# Results for single layers: ionisation energy and band gap

All values in the table were calculated with vdW-DF2 using SIESTA 5.4.2. They cover the ionisation energy and band gap of 11 single layers. The crystal structures had been relaxed beforehand with PBEsol.

| crystal | ionisation energy (eV) | band gap (eV) |
|---|---|---|
| ZrS3 | 6.253 | 1.21 |
| ZrHfS6 | 6.229 | 1.19 |
| As2O3 | 6.340 | 4.34 |
| As2S3 | 5.824 | 1.96 |
| ZrHf3S12 | 6.238 | 1.18 |
| HfS3 | 6.210 | 1.19 |
| Zr3HfS12 | 6.256 | 1.19 |
| As2Se3 | 5.513 | 1.44 |
| CrIBr2 | 6.019 | 1.50 |
| CrI3 | 5.682 | 1.31 |
| CrBr3 | 6.300 | 1.75 |

No systematic dependence of the band gap on the ionisation energy is apparent.